VASP 6.6.1 was used to calculate ionisation energy and minimum direct gap at the rSCAN level for 8 films with (0001) faces, and the table reports the values obtained. The geometries are those obtained from an earlier relaxation with PBEsol.

<table>
<tr><th>crystal</th><th>crystal structure</th><th>film</th><th>ionisation energy (eV)</th><th>minimum direct gap (eV)</th></tr>
<tr><td>Al2O3(0001)</td><td>R-3c</td><td>13.0 Å</td><td>7.0</td><td>5.638</td></tr>
<tr><td>Sc2O3(0001)</td><td>P-3m1</td><td>22.2 Å</td><td>7.2</td><td>4.559</td></tr>
<tr><td>SiO2(0001)</td><td>P3_221</td><td>10.9 Å</td><td>8.8</td><td>4.359</td></tr>
<tr><td>GeO2(0001)</td><td>P3_221</td><td>9.5 Å</td><td>8.7</td><td>4.043</td></tr>
<tr><td>Ga2O3(0001)</td><td>R-3c</td><td>13.5 Å</td><td>7.3</td><td>3.458</td></tr>
<tr><td>Si2SO3(0001)</td><td>–</td><td>7 Å, S at the surface</td><td>7.5</td><td>3.365</td></tr>
<tr><td>Si2SeO3(0001)</td><td>–</td><td>7 Å, Se at the surface</td><td>6.8</td><td>2.798</td></tr>
<tr><td>In2S3(0001)</td><td>R-3c</td><td>8.8 Å</td><td>7.3</td><td>2.222</td></tr>
</table>

Of all entries, SiO2(0001) has the highest ionisation energy, 8.8 eV, and Si2SeO3(0001) the lowest, 6.8 eV. No clear relation between ionisation energy and minimum direct gap is seen in this table.